This table reports the basal-plane lattice thermal conductivity at 300 K and elastic constant C13 of 7 crystals of three elements, calculated with PBEsol using the unnamed code.

| crystal | structure | basal-plane lattice thermal conductivity at 300 K (W/(m K)) | C13 (GPa) |
|---|---|---|---|
| GaInO3 | R32 | 8.9 | 121.9 |
| MgHfO3 | R3c | 10.5 | 99.0 |
| MgHg2Te3 | P3m1 | 1.9 | 26.7 |
| ZnCdSe2 | P3m1 | 4.6 | 38.4 |
| Ga5InSb6 | P3m1 | 12.5 | 22.9 |
| Ge5SnN8 | R-3m | 30.8 | 87.4 |
| ZnGeAs2 | I-42d | 17.1 | 50.1 |

Here the elastic constant C13 and the basal-plane lattice thermal conductivity at 300 K appear to be largely unrelated. The lowest elastic constant C13 is found for Ga5InSb6 (22.9 GPa), the highest elastic constant C13 for GaInO3 (121.9 GPa).